We calculate density of states near the Fermi level, work function and surface energy for 12 films that contain cadmium with PBE, running Quantum ESPRESSO 7.5, and list the results below.

```json
[
  {"crystal": "La2CdCu2(100)", "crystal structure": "Cmmm", "film": "4.3 Å", "DOS within 0.2 eV of the Fermi level (states/eV per atom)": 1.33, "work function (eV)": 3.07, "surface energy (J/m²)": 1.0},
  {"crystal": "ZnCd(11-20)", "crystal structure": "WC type", "film": "8.7 Å", "DOS within 0.2 eV of the Fermi level (states/eV per atom)": 0.41, "work function (eV)": 3.94, "surface energy (J/m²)": 0.4},
  {"crystal": "Cd2Ni3Sn2(110)", "crystal structure": "C2/m", "film": "11.6 Å", "DOS within 0.2 eV of the Fermi level (states/eV per atom)": 0.66, "work function (eV)": 4.32, "surface energy (J/m²)": 1.0},
  {"crystal": "CdHg(11-20)", "crystal structure": "R-3m", "film": "10.6 Å", "DOS within 0.2 eV of the Fermi level (states/eV per atom)": 0.37, "work function (eV)": 4.05, "surface energy (J/m²)": 0.3},
  {"crystal": "LiCd(111)", "crystal structure": "Fd-3m", "film": "15.5 Å", "DOS within 0.2 eV of the Fermi level (states/eV per atom)": 0.36, "work function (eV)": 3.10, "surface energy (J/m²)": 0.6},
  {"crystal": "Cd2AgAuSb2(11-20)", "crystal structure": "R3m", "film": "9.4 Å", "DOS within 0.2 eV of the Fermi level (states/eV per atom)": 0.35, "work function (eV)": 4.31, "surface energy (J/m²)": 0.4},
  {"crystal": "CaZnCd(010)", "crystal structure": "Ima2", "film": "4.0 Å", "DOS within 0.2 eV of the Fermi level (states/eV per atom)": 0.60, "work function (eV)": 2.73, "surface energy (J/m²)": 0.7},
  {"crystal": "Mg5Cd(010)", "crystal structure": "C2/m", "film": "4.8 Å", "DOS within 0.2 eV of the Fermi level (states/eV per atom)": 0.59, "work function (eV)": 3.49, "surface energy (J/m²)": 0.7},
  {"crystal": "Mg2Cd(001)", "crystal structure": "Cmcm", "film": "12.6 Å", "DOS within 0.2 eV of the Fermi level (states/eV per atom)": 0.43, "work function (eV)": 3.81, "surface energy (J/m²)": 0.5},
  {"crystal": "Cd5Se2S3(11-20)", "crystal structure": "R-3m", "film": "5.9 Å", "DOS within 0.2 eV of the Fermi level (states/eV per atom)": 0.38, "work function (eV)": 5.00, "surface energy (J/m²)": 0.6},
  {"crystal": "MgCd(110)", "crystal structure": "Pmma", "film": "6.9 Å", "DOS within 0.2 eV of the Fermi level (states/eV per atom)": 0.42, "work function (eV)": 3.86, "surface energy (J/m²)": 0.7},
  {"crystal": "CdCu2(110)", "crystal structure": "I4/mmm", "film": "6.5 Å", "DOS within 0.2 eV of the Fermi level (states/eV per atom)": 0.42, "work function (eV)": 4.44, "surface energy (J/m²)": 0.9}
]
```

We see a general tendency for a higher surface energy to go with a higher density of states near the Fermi level. Compare LiCd(111) with ZnCd(11-20): the surface energy of LiCd(111) is higher (0.6 J/m² against 0.4 J/m²), and still its density of states near the Fermi level is lower, at 0.36 states/eV per atom against 0.41 states/eV per atom.